This entry covers 9 point defects in crystals that contain oxygen. Their change in volume per atom and distance to the site's neighbours were calculated with PET-OMat-S, using UPET.

\begin{tabular}{lrrrr}
\hline
crystal & crystal structure & defect & change in volume (\%) & mean distance to neighbours (Å) \\
\hline
CdO & zinc blende & Al-doped, cell of 32 atoms & -3.1 & 1.82 \\
CdAl2O4 & spinel & Zn-doped, cell of 56 atoms & -1.2 & 2.00 \\
Zn3GaInO6 & R3m & Mg-doped, cell of 44 atoms & -1.0 & 2.17 \\
LaAlO3 & R-3c & Ge-doped, cell of 40 atoms & 0.4 & 1.91 \\
LaCuO2 & R-3m & 12.5\% Zn & 0.5 & 1.78 \\
FeRuBi2O6 & R3 & Cd-doped, cell of 40 atoms & 1.2 & 2.31 \\
V2O5 & C2/c & Sn-doped, cell of 42 atoms & 2.1 & 2.03 \\
CuRhO2 & R-3m & Pb-doped, cell of 28 atoms & 3.4 & 2.25 \\
LiNbO3 & R3c & La-doped, cell of 40 atoms & 4.3 & 2.36 \\
\hline
\end{tabular}

Sorting by distance to the site's neighbours roughly sorts by change in volume per atom in the same direction. The match is not exact. Zn-doped CdAl2O4 has a larger distance to the site's neighbours than LaCuO2 with 12.5% Zn, at 2.00 Å against 1.78 Å. Yet its change in volume per atom is smaller, at -1.2 % against 0.5 %.